Computed basal-plane product of resistivity and mean free path and bulk modulus in crystals of space group P-3m1 that contain carbon

The table below lists the basal-plane product of resistivity and mean free path and bulk modulus of 9 crystals of space group P-3m1 that contain carbon, which I calculated with PBEsol in VASP 6.6.1.

```
crystal  basal-plane product of resistivity and mean free path (×10⁻¹⁶ Ω m²)  bulk modulus (GPa)
Ta2NbC3                                                                 7.39              336.58
HfW2C3                                                                  8.46              344.62
HfTa2C3                                                                10.43              311.35
CrMoC2                                                                 10.75              358.65
Ti3C2N                                                                 10.95              277.03
HfNb2C3                                                                11.19              298.31
HfV2C3                                                                 13.74              294.99
Zr3C2                                                                  13.91              149.68
Nb2C                                                                   18.76              234.56
```

CrMoC2 had the highest bulk modulus in the table (358.65 GPa), and Zr3C2 had the lowest bulk modulus (149.68 GPa). Crystals with a larger basal-plane product of resistivity and mean free path mostly had a lower bulk modulus. This did not hold for CrMoC2 compared with Ta2NbC3. With a larger basal-plane product of resistivity and mean free path of 10.75 ×10⁻¹⁶ Ω m² against 7.39 ×10⁻¹⁶ Ω m², CrMoC2 still had a higher bulk modulus, 358.65 GPa against 336.58 GPa. Down one group, the bulk modulus increased at each step, as the series HfV2C3 294.99 GPa, HfNb2C3 298.31 GPa, HfTa2C3 311.35 GPa showed.